The 9 crystals of space group P4mm in the table come with their densities of states near the Fermi level. These are PBE results from SIESTA 5.4.2. Structure relaxation was done separately, with PBEsol. Note on the mass column: these values come from the formulas, not from the calculations.

| crystal | mean atomic mass (u) | DOS within 0.2 eV of the Fermi level (states/eV per atom) |
|---|---|---|
| Fe2Pd3Pt3 | 127.0 | 0.931 |
| TiCo3Rh3Mo | 78.7 | 0.804 |
| Fe2Co3Pt3 | 109.2 | 0.779 |
| Fe2Co3Pd3 | 76.0 | 0.765 |
| Fe2Co3Ni3 | 58.1 | 0.763 |
| MnAl2Mo3 | 66.1 | 0.653 |
| ScGe2SbTe2 | 94.5 | 0.478 |
| TiVMnRu | 63.7 | 0.294 |
| Al3NiRhRu | 57.3 | 0.281 |

The highest density of states near the Fermi level in the table belongs to Fe2Pd3Pt3, at 0.931 states/eV per atom. The lowest belongs to Al3NiRhRu, at 0.281 states/eV per atom. Crystals with a higher mean atomic mass mostly have a higher density of states near the Fermi level as well. An example against the trend: ScGe2SbTe2 has a mean atomic mass of 94.5 u, Fe2Co3Pd3 one of 76.0 u. The density of states near the Fermi level of ScGe2SbTe2 is 0.478 states/eV per atom, which is lower than 0.765 states/eV per atom for Fe2Co3Pd3. Compare Fe2Co3Ni3 and Al3NiRhRu. The mean atomic mass is almost equal (58.1 u and 57.3 u). The density of states near the Fermi level is clearly different (0.763 states/eV per atom and 0.281 states/eV per atom).

Calculations of this kind do not show whether all of these crystals can be made. Some of them exist only on paper.